**Films that contain oxygen and their calculated ionisation energy, minimum direct gap and electron affinity**

Here are 19 films that contain oxygen with their ionisation energy, minimum direct gap and electron affinity. Every value comes from an LDA calculation in CP2K. We used structures already relaxed with r2SCAN and did not relax them again.

```
crystal           crystal structure    film  ionisation energy (eV)  minimum direct gap (eV)  electron affinity (eV)
BSbO4(110)                 I4_1/amd   8.9 Å                    8.30                     1.45                   6.858
La2ZnNiO6(11-20)                R-3  11.0 Å                    6.37                     0.49                   5.877
NaIO4(001)                   I4_1/a   8.5 Å                    8.37                     2.52                   5.854
V2O5(010)                      Pmmn   5.8 Å                    6.91                     1.77                   5.504
AlInO3(11-20)                   R3m  11.4 Å                    6.72                     1.54                   5.186
ZnO(110)                zinc blende   9.7 Å                    6.28                     1.12                   5.159
TiO2(001)                      C2/m   6.3 Å                    7.22                     2.64                   4.814
ZnSnO3(0001)                    R-3   4.7 Å                    7.17                     2.51                   4.702
CdHClO(11-20)                P6_3mc   3.7 Å                    7.79                     3.35                   4.434
LaVO4(110)                 I4_1/amd   5.3 Å                    7.34                     3.21                   4.133
ScGaO3(001)                    Pnma  10.0 Å                    6.76                     2.78                   3.979
ScGaCu2O4(11-20)              P-3m1   6.2 Å                    4.90                     1.04                   3.917
ZrO2(110)                  I4_1/amd   7.1 Å                    6.24                     3.15                   3.089
MgO(110)                  rock salt  14.9 Å                    4.92                     2.03                   2.887
Al2O3(100)                     C2/m  22.9 Å                    7.03                     4.63                   2.668
MgTiO3(0001)                    R-3  18.5 Å                    6.01                     3.53                   2.483
LaSO(110)                      Cmce  10.7 Å                    3.72                     1.85                   2.034
La2SO2(10-11)                 P-3m1   6.2 Å                    5.00                     3.12                   1.986
LaCO(010)                      C2/m   4.0 Å                    5.19                     3.65                   1.671
```

As the electron affinity goes up, the ionisation energy mostly goes up with it. The trend fails for La2ZnNiO6(11-20) and CdHClO(11-20). La2ZnNiO6(11-20) leads in electron affinity, 5.877 eV to 4.434 eV, and yet its ionisation energy of 6.37 eV is lower than the 7.79 eV of CdHClO(11-20).